Listed below are 10 elemental crystals together with their density and volume per atom. Each value is the result of an optB86b-vdW calculation performed in VASP.

<table>
<tr><th>crystal</th><th>structure</th><th>density (g/cm³)</th><th>volume per atom (Å³)</th></tr>
<tr><td>Sn</td><td>diamond</td><td>5.51</td><td>35.8</td></tr>
<tr><td>Er</td><td>bcc</td><td>8.07</td><td>34.4</td></tr>
<tr><td>Te</td><td>R-3m</td><td>6.55</td><td>32.3</td></tr>
<tr><td>Ge</td><td>diamond</td><td>5.18</td><td>23.3</td></tr>
<tr><td>Mg</td><td>hcp</td><td>1.78</td><td>22.7</td></tr>
<tr><td>Au</td><td>fcc</td><td>18.69</td><td>17.5</td></tr>
<tr><td>Pt</td><td>fcc</td><td>21.02</td><td>15.4</td></tr>
<tr><td>Si</td><td>P6/mmm</td><td>3.08</td><td>15.1</td></tr>
<tr><td>Os</td><td>hcp</td><td>22.28</td><td>14.2</td></tr>
<tr><td>C</td><td>P6_3/mmc</td><td>3.50</td><td>5.7</td></tr>
</table>

The density ranges from 1.78 g/cm³ for Mg to 22.28 g/cm³ for Os. Sorting the crystals by density does not bring out any consistent trend in the volume per atom. The density is obtained as the mean atomic mass divided by the volume per atom. With the mass in u and the volume in Å³, multiplication by 1.6605 gives the density in g/cm³.